The table lists the outward shift of the neighbours, maximum gap near the Fermi level and defect formation energy of 12 point defects in crystals that contain tellurium, all calculated with PBEsol in GPAW 26.7.0.

| crystal | crystal structure | defect | mean outward shift of neighbours (Å) | max. gap near the Fermi level (eV) | defect formation energy (eV) |
|---|---|---|---|---|---|
| GeSnTeS | R3m | S-on-Te antisite, cell of 28 atoms | -0.181 | 0.22 | -0.2 |
| AlInTeC | R3m | C vacancy, cell of 27 atoms | -0.738 | 0.75 | -0.2 |
| Ge6TeSe5 | Cm | Ge vacancy (site 4 of 4), cell of 35 atoms | 0.038 | 0.32 | 0.7 |
| Rb2Te | antifluorite | Rb vacancy, cell of 23 atoms | 0.117 | 1.96 | 1.2 |
| CdPbTeSe | R3m | Pb vacancy, cell of 27 atoms | 0.056 | 0.42 | 1.5 |
| SrBi2Te4 | – | Te vacancy (3-fold site), sheet, cell of 27 atoms | -0.096 | 0.62 | 1.7 |
| Cd4TeSeS2 | R3m | Te vacancy, cell of 31 atoms | -0.346 | 0.48 | 1.9 |
| ScBiSb2Te6 | – | Te vacancy (site 4 of 6), sheet, cell of 19 atoms | -0.129 | 0.24 | 1.9 |
| Ga2TeS2 | I4_1md | Te vacancy, cell of 29 atoms | 0.229 | 1.72 | 2.1 |
| Ga6TeSe5 | – | Se vacancy (site 3 of 3), sheet, cell of 35 atoms | -0.278 | 0.80 | 2.9 |
| Zn2TeSe | Pm | Te vacancy (site 1 of 3), cell of 23 atoms | -0.319 | 0.84 | 3.2 |
| KLiTe | P4/nmm | Li-on-Te antisite, +1.5% biaxial strain in the (001) plane, cell of 24 atoms | 0.091 | 0.60 | 4.6 |

The largest outward shift of the neighbours in the table belongs to the Te vacancy in Ga2TeS2 (0.229 Å), the smallest to the C vacancy in AlInTeC (-0.738 Å). Between the maximum gap near the Fermi level and the outward shift of the neighbours, no clear relation can be seen in these results.

Here every defect is neutral, and atoms are exchanged with the pure elements when the energies are computed.